Films with (11-20) faces that contain lead: ionisation energy, band gap and electron affinity

The ionisation energy, band gap and electron affinity shown below were not measured but calculated, with LDA in CP2K 2026.2, for 7 films with (11-20) faces that contain lead. It is important to know that the atomic positions and cell shapes came from an earlier relaxation with PBE.

| crystal | crystal structure | film | ionisation energy (eV) | band gap (eV) | electron affinity (eV) |
|---|---|---|---|---|---|
| Si3PbC4(11-20) | P3m1 | 8.1 Å | 4.445 | 0.254 | 4.191 |
| K2Pb2SbP(11-20) | P3m1 | 6.7 Å | 3.662 | 0.510 | 3.151 |
| SiPbC2(11-20) | P3m1 | 3.4 Å | 5.170 | 0.709 | 4.461 |
| CaAl2SiPb(11-20) | P3m1 | 4.3 Å | 4.481 | 0.765 | 3.716 |
| SnPb4Se5(11-20) | R-3m | 8.7 Å | 4.869 | 0.841 | 4.028 |
| CdPbTeSe(11-20) | R3m | 6.5 Å | 5.154 | 1.515 | 3.639 |
| MgPbSeS(11-20) | R3m | 4.0 Å | 5.531 | 2.270 | 3.261 |

As a rule of thumb for this table, a higher ionisation energy mostly comes with a larger band gap, even if not every pair of crystals follows it. An exception can be found in SiPbC2(11-20) and SnPb4Se5(11-20). With 5.170 eV, SiPbC2(11-20) has a higher ionisation energy than SnPb4Se5(11-20) with 4.869 eV, yet its band gap (0.709 eV) is smaller than the band gap of SnPb4Se5(11-20) (0.841 eV). Reading down the column, we find that the band gap is largest for MgPbSeS(11-20), at 2.270 eV, and smallest for Si3PbC4(11-20), at 0.254 eV.